The table lists the gap between filled and empty levels, defect formation energy, outward shift of the neighbours and maximum shift of a host atom of 6 point defects in crystals that contain lead, calculated with PBEsol in the unnamed plane-wave code.

| crystal | crystal structure | defect | gap between filled and empty levels (eV) | defect formation energy (eV) | mean outward shift of neighbours (Å) | max. shift of a host atom (Å) |
|---|---|---|---|---|---|---|
| SnPbSe2 | R-3m | Se-on-Sn antisite, cell of 28 atoms | 0.000 | 2.056 | 0.00 | 0.271 |
| SiPbTeC | – | Pb vacancy, sheet, cell of 35 atoms | 0.000 | 3.274 | 0.32 | 0.329 |
| Pb7TeSe5S | R3m | Se vacancy (site 1 of 5), cell of 41 atoms | 0.213 | 2.193 | −0.10 | 0.133 |
| Pb7TeSeS5 | R3m | Se-on-S antisite (site 3 of 5), cell of 42 atoms | 0.239 | 0.066 | 0.06 | 0.062 |
| ScTaPb2O6 | Amm2 | O vacancy (next to 1 Ta), cell of 29 atoms | 0.400 | 5.399 | 0.28 | 0.583 |
| K2Ge2Pb2O7 | P-3 | O vacancy (2-fold site), cell of 25 atoms | 2.822 | 3.388 | −0.47 | 0.475 |

A general tendency is seen: as the maximum shift of a host atom becomes larger, the defect formation energy mostly becomes higher too. One departure from this is found for the Se-on-Sn antisite in SnPbSe2 compared with the Se vacancy in Pb7TeSe5S. The maximum shift of a host atom is larger for the Se-on-Sn antisite in SnPbSe2 (0.271 Å against 0.133 Å), but the defect formation energy is lower (2.056 eV against 2.193 eV).

The defects are neutral, and their energies are given for atoms exchanged with the pure elements.